**Table of density of states near the Fermi level, change in volume per atom and distance to the site's neighbours for point defects in crystals that contain germanium**

The table lists the density of states near the Fermi level, change in volume per atom and distance to the site's neighbours of 9 point defects in crystals that contain germanium, calculated with r2SCAN in the unnamed code.

| crystal | crystal structure | defect | DOS within 0.4 eV of the Fermi level (states/eV per atom) | change in volume (%) | mean distance to neighbours (Å) |
|---|---|---|---|---|---|
| Si3Ge3SnC | Pmm2 | P-doped, cell of 32 atoms | 0.12 | 3.03 | 2.394 |
| Si5Ge6Pb | P3m1 | Bi-doped, cell of 36 atoms | 0.24 | 1.91 | 2.839 |
| WMoSi2Ge2 | Amm2 | Zr-doped, cell of 36 atoms | 0.22 | 1.71 | 2.721 |
| CoPtSiGe | Pmc2_1 | Ni-doped, cell of 32 atoms | 0.25 | 0.18 | 2.562 |
| Si4Ge5Sn | R3m | Ga-doped, cell of 40 atoms | 0.08 | 0.11 | 2.429 |
| Si2Ge3C | P3m1 | Ga-doped, cell of 54 atoms | 0.07 | 0.04 | 2.332 |
| NiPdGe2 | P2_1/m | 6.25% Ga | 0.31 | −0.21 | 2.598 |
| Fe3Ge | Cu3Au type | Ga-doped, cell of 32 atoms | 0.46 | −0.44 | 2.587 |
| Ge2Sn3 | Cm | 25% Si | 0.41 | −1.14 | 2.991 |

The highest density of states near the Fermi level in the table belongs to Ga-doped Fe3Ge, 0.46 states/eV per atom, the lowest to Ga-doped Si2Ge3C, 0.07 states/eV per atom. Crystals with a larger distance to the site's neighbours mostly have a higher density of states near the Fermi level as well.

One exception is Bi-doped Si5Ge6Pb. Its distance to the site's neighbours is larger than that of Ga-doped Fe3Ge, 2.839 Å against 2.587 Å, but its density of states near the Fermi level is lower, 0.24 states/eV per atom against 0.46 states/eV per atom. The tendency also fails for Zr-doped WMoSi2Ge2 and Ni-doped CoPtSiGe: with 2.721 Å against 2.562 Å, Zr-doped WMoSi2Ge2 has a larger distance to the site's neighbours, while its density of states near the Fermi level of 0.22 states/eV per atom is lower than Ni-doped CoPtSiGe's 0.25 states/eV per atom. For the 6 crystals that contain silicon, the mean density of states near the Fermi level is 0.16 states/eV per atom. For the rest it is 0.39 states/eV per atom.